Here we look at 16 films that contain silicon. For each one, the minimum direct gap, ionisation energy and electron affinity were computed with LDA, using CP2K, and the results are collected in the table.

| crystal | crystal structure | film | minimum direct gap (eV) | ionisation energy (eV) | electron affinity (eV) |
|---|---|---|---|---|---|
| MgSiO3(001) | Pnma | 9.5 Å | 3.63 | 7.1 | 3.6 |
| SiGe2Sn(110) | I-42d | 6.3 Å, H-capped | 1.48 | 4.5 | 3.1 |
| Si3N4(0001) | – | 7 Å, N at the surface | 1.94 | 6.1 | 4.2 |
| SiGeO4(100) | P-42_1m | 4.3 Å | 3.38 | 9.0 | 5.7 |
| SiGe2Pb(11-20) | P3m1 | 4.2 Å | 0.48 | 5.0 | 4.6 |
| SiC(10-10) | wurtzite | 13.4 Å, H-capped | 2.98 | 4.9 | 2.4 |
| TiSiO4(100) | Cmmm | 12.6 Å | 1.10 | 7.9 | 6.8 |
| Si3Ge(100) | Fmm2 | 11.7 Å, H-capped | 0.91 | 4.4 | 3.6 |
| SiGe(0001) | P-6m2 | 12.9 Å, H-capped | 0.92 | 3.9 | 3.3 |
| SiGe5(100) | I-4m2 | 6.0 Å, H-capped | 1.49 | 4.3 | 2.8 |
| Si3Ge2C(11-20) | P3m1 | 3.6 Å | 0.74 | 5.0 | 4.4 |
| SiO2(100) | rutile | 6.4 Å | 4.94 | 9.2 | 4.3 |
| Si5Ge(11-20) | P3m1 | 3.9 Å, H-capped | 2.13 | 5.0 | 2.9 |
| Si15Sb2N18(0001) | – | 7 Å, Sb at the surface | 1.40 | 5.5 | 4.1 |
| SnSiO4(010) | Cmmm | 12.9 Å | 1.76 | 7.8 | 6.0 |
| Si2Ge(11-20) | P3m1 | 5.9 Å, H-capped | 1.50 | 4.6 | 3.1 |

Of all the crystals listed, SiO2(100) has the highest ionisation energy and SiGe(0001) the lowest ionisation energy, with 9.2 eV and 3.9 eV. A crystal with a larger electron affinity will, more often than not, also have a higher ionisation energy. Not every pair follows this rule. SiGe(0001) has a larger electron affinity than SiC(10-10) (3.3 eV against 2.4 eV), yet its ionisation energy is lower: 3.9 eV against 4.9 eV. Averaged over the 5 crystals that contain oxygen, the ionisation energy is 8.2 eV, compared with 4.8 eV for the remaining crystals.